## Table of mean nearest-neighbour distance and density of states near the Fermi level for crystals of two elements

Using VASP 6.6.1 with PBE+D3(BJ), we computed the mean nearest-neighbour distance and density of states near the Fermi level of 10 crystals of two elements. The results are listed in the table. The column with the mean atomic mass was added from the formulas and was not an output of the calculations.

```json
[
  {"crystal": "LiO8", "structure": "C2/m", "mean atomic mass (u)": 14.99, "mean nearest-neighbour distance (Å)": 1.3443, "DOS within 0.2 eV of the Fermi level (states/eV per atom)": 0.36},
  {"crystal": "ScSe", "structure": "rock salt", "mean atomic mass (u)": 61.96, "mean nearest-neighbour distance (Å)": 2.7018, "DOS within 0.2 eV of the Fermi level (states/eV per atom)": 0.60},
  {"crystal": "SnO", "structure": "P4/nmm", "mean atomic mass (u)": 67.35, "mean nearest-neighbour distance (Å)": 2.2432, "DOS within 0.2 eV of the Fermi level (states/eV per atom)": 0.04},
  {"crystal": "NbO2", "structure": "R-3m", "mean atomic mass (u)": 41.63, "mean nearest-neighbour distance (Å)": 2.0705, "DOS within 0.2 eV of the Fermi level (states/eV per atom)": 0.86},
  {"crystal": "TiCl2", "structure": "CdI2 type", "mean atomic mass (u)": 39.59, "mean nearest-neighbour distance (Å)": 2.4615, "DOS within 0.2 eV of the Fermi level (states/eV per atom)": 0.66},
  {"crystal": "TiBr2", "structure": "CdI2 type", "mean atomic mass (u)": 69.22, "mean nearest-neighbour distance (Å)": 2.6116, "DOS within 0.2 eV of the Fermi level (states/eV per atom)": 0.79},
  {"crystal": "As2Te", "structure": "P4/nmm", "mean atomic mass (u)": 92.48, "mean nearest-neighbour distance (Å)": 2.6113, "DOS within 0.2 eV of the Fermi level (states/eV per atom)": 0.30},
  {"crystal": "LaZn", "structure": "CsCl type", "mean atomic mass (u)": 102.14, "mean nearest-neighbour distance (Å)": 3.2060, "DOS within 0.2 eV of the Fermi level (states/eV per atom)": 1.01},
  {"crystal": "In4Te3", "structure": "R-3m", "mean atomic mass (u)": 120.30, "mean nearest-neighbour distance (Å)": 3.0676, "DOS within 0.2 eV of the Fermi level (states/eV per atom)": 0.47},
  {"crystal": "NbSe2", "structure": "R-3m", "mean atomic mass (u)": 83.62, "mean nearest-neighbour distance (Å)": 2.5970, "DOS within 0.2 eV of the Fermi level (states/eV per atom)": 0.59}
]
```

I found that a larger mean nearest-neighbour distance usually went together with a higher mean atomic mass. ScSe and NbSe2 went against this. With 2.7018 Å, ScSe had a larger mean nearest-neighbour distance than NbSe2, which had 2.5970 Å. Even so, the mean atomic mass of ScSe, 61.96 u, was lower than that of NbSe2, 83.62 u. LaZn came out with the largest mean nearest-neighbour distance, 3.2060 Å, and LiO8 with the smallest mean nearest-neighbour distance, 1.3443 Å.